## Shear modulus, longitudinal speed of sound, bulk modulus and density of crystals that contain titanium

Recorded below are the shear modulus, longitudinal speed of sound, bulk modulus and density of 13 crystals that contain titanium. Every value was calculated with MACE-MPA-0 using MACE 0.3.16.

```
crystal      structure  shear modulus (GPa)  longitudinal speed of sound (km/s)  bulk modulus (GPa)  density (g/cm³)
TiTaNb2Re4      P2_1/m                114.3                                5.49              301.23           15.030
TiIr2Mo5         P-4m2                 66.5                                5.11              237.06           12.458
TiTaSi2           Pmm2                 46.8                                4.77              114.97            7.800
Ti3NbCo8           R3m                 66.8                                6.04              194.99            7.790
Ti4Ni3RuSi4         Pm                 80.0                                6.80              166.04            5.905
Sr2TiRuO6       P4/mbm                 66.2                                6.64              159.46            5.623
ZrHfTiSiO8       I-4m2                 68.7                                7.26              198.35            5.505
TiVC               R3m                 33.7                                6.53              173.27            5.118
Ti5NiSi2B         Amm2                 88.6                                7.43              150.23            4.864
Zr2TiSnO8         C222                 38.1                                6.54              150.88            4.711
Ti7PdSi8            Pm                 65.5                                6.89              135.44            4.690
CaTiSeO2          P3m1                 39.5                                5.98              102.51            4.340
Ba2Ti2S5O       I4/mmm                 43.0                                5.57               76.53            4.320
```

No crystal in the table exceeds TiTaNb2Re4 in bulk modulus (301.23 GPa), and none falls below Ba2Ti2S5O (76.53 GPa). On the whole, the density is higher where the bulk modulus is higher. An exception is TiVC: its bulk modulus is higher than that of TiTaSi2 (173.27 GPa against 114.97 GPa), yet its density is lower (5.118 g/cm³ against 7.800 g/cm³).